**Point defects in crystals that contain oxygen: distance to the site's neighbours and maximum atomic spin moment**

The table below lists distance to the site's neighbours and maximum atomic spin moment for 10 point defects in crystals that contain oxygen. All values were calculated at the r2SCAN0 level with the unnamed code.

| crystal | crystal structure | defect | mean distance to neighbours (Å) | max. spin moment of an atom (μB) |
|---|---|---|---|---|
| Ta2VO6 | P4_2/mnm | Bi-doped, cell of 36 atoms | 2.26 | 2.384 |
| NbGaO4 | C2/m | Sn-doped, cell of 36 atoms | 2.03 | 0.450 |
| YGaO3 | Pnma | Zn-doped, cell of 40 atoms | 2.02 | 0.212 |
| InGaZnO4 | R3m | Li-doped, cell of 49 atoms | 2.00 | 0.431 |
| Ca2PtO4 | Pbam | N-doped, cell of 28 atoms | 1.99 | 0.690 |
| BaNiO3 | P6_3mc | Au-doped, cell of 30 atoms | 1.98 | 1.295 |
| Bi2SiO5 | Cmc2_1 | Sb-doped, cell of 32 atoms | 1.94 | 0.200 |
| GeO2 | P4_2/mnm | Rh-doped, cell of 48 atoms | 1.94 | 0.645 |
| Na3InP2O8 | C2/m | Ge-doped, cell of 56 atoms | 1.73 | 0.795 |
| Ga2O3 | C2/m | Be-doped, cell of 40 atoms | 1.69 | 0.836 |

No clear dependence of the distance to the site's neighbours on the maximum atomic spin moment can be read from the table.